# Results for crystals of space group P4mm: minimum optical phonon frequency, mean nearest-neighbour distance, maximum zone-centre phonon frequency without LO shift and formation energy

For 12 crystals of space group P4mm, I calculated the minimum optical phonon frequency, mean nearest-neighbour distance, maximum zone-centre phonon frequency without LO shift and formation energy with SevenNet-0, using SevenNet. The values are collected below.

```
crystal       min. optical phonon at Γ (cm⁻¹)  mean nearest-neighbour distance (Å)  max. phonon at Γ, no LO shift (cm⁻¹)  formation energy (eV/atom)
TiVCr2C2                                101.6                               1.9508                                836.23                       −0.52
TiNbCr2C2                               123.8                               1.9515                                724.91                       −0.49
TiTaCr2C2                               111.1                               1.9554                                738.12                       −0.53
HfTi2Sn3O9                              −46.3                               2.0098                                877.31                       −2.40
ZrNbPb2O6                               −25.5                               2.1296                                570.77                       −2.20
CoNi3Si2Ge2                             −35.1                               2.3611                                395.14                       −0.32
Mn3Fe3Ni2                               105.5                               2.4112                                326.47                        0.03
CoRuSiGe                                 54.9                               2.4657                                340.04                       −0.33
MnFeNiPd                                 89.0                               2.4799                                303.14                        0.07
LaInAg2Se2O2                            −31.0                               2.5165                                407.77                       −1.32
HfTiTaCo9                                73.1                               2.5397                                242.61                       −0.26
Hg8Te3Se2S3                             −46.1                               2.7731                                262.73                        0.09
```

The formation energy ranges from −2.40 eV/atom for HfTi2Sn3O9 to 0.09 eV/atom for Hg8Te3Se2S3. On the whole, the maximum zone-centre phonon frequency without LO shift runs against the formation energy: where the formation energy is higher, the maximum zone-centre phonon frequency without LO shift is usually lower. One departure from the trend: TiVCr2C2 has a higher formation energy than ZrNbPb2O6 (−0.52 eV/atom versus −2.20 eV/atom), while its maximum zone-centre phonon frequency without LO shift is higher (836.23 cm⁻¹ versus 570.77 cm⁻¹). TiNbCr2C2 and LaInAg2Se2O2 do not follow the tendency either. For TiNbCr2C2 the formation energy is higher (−0.49 eV/atom, as opposed to −1.32 eV/atom for LaInAg2Se2O2), whereas its maximum zone-centre phonon frequency without LO shift is higher, 724.91 cm⁻¹ compared with 407.77 cm⁻¹.

In the table above, negative phonon frequencies denote imaginary frequencies. An imaginary frequency indicates that the structure is not stable in this form. As a caveat, the calculations do not demonstrate that all of these crystals can be produced. Some of them have so far been described only on paper.